For 8 films that contain oxygen, I calculated work function, density of states near the Fermi level and net spin moment per atom with PW91 in SIESTA, and the table collects them. All calculations start from structures already relaxed with PBEsol.

| crystal | crystal structure | film | work function (eV) | DOS within 0.2 eV of the Fermi level (states/eV per atom) | net moment per atom (μB) |
|---|---|---|---|---|---|
| TiTaO4(110) | I4_1md | 4.7 Å | 4.3 | 0.4 | 0.166 |
| MnO(001) | – | 11 Å, Mn at the surface | 2.8 | 0.3 | 2.396 |
| Sr2HfRuO6(100) | I4/m | 11.2 Å | 4.0 | 0.2 | 0.200 |
| VO2(100) | P4_2/mnm | 4.5 Å | 5.4 | 0.4 | 0.333 |
| Mg2Mn3O5(001) | – | 11 Å, Mg at the surface | 2.1 | 0.3 | 1.436 |
| Mn3Fe2O5(001) | – | 11 Å, Fe at the surface | 3.3 | 0.8 | 2.117 |
| TiVO4(100) | P-42_1m | 4.6 Å | 5.1 | 0.3 | 0.166 |
| Mn3Co2O5(001) | – | 11 Å, Co at the surface | 3.8 | 0.6 | 1.847 |

In general, a larger net spin moment per atom goes with a smaller work function in this table. Against the tendency, VO2(100) and TiTaO4(110) stand the other way round in work function: VO2(100) has the larger net spin moment per atom (0.333 μB vs. 0.166 μB), but a work function of 5.4 eV, which is larger than 4.3 eV. There is also a mismatch between Mn3Fe2O5(001) and Mg2Mn3O5(001). With 2.117 μB, Mn3Fe2O5(001) has a larger net spin moment per atom than Mg2Mn3O5(001) at 1.436 μB, and still the work function of Mn3Fe2O5(001), 3.3 eV, is larger than the 2.1 eV found for Mg2Mn3O5(001). Averaged over the 4 crystals that contain manganese, the net spin moment per atom is 1.949 μB, compared with 0.216 μB for the rest.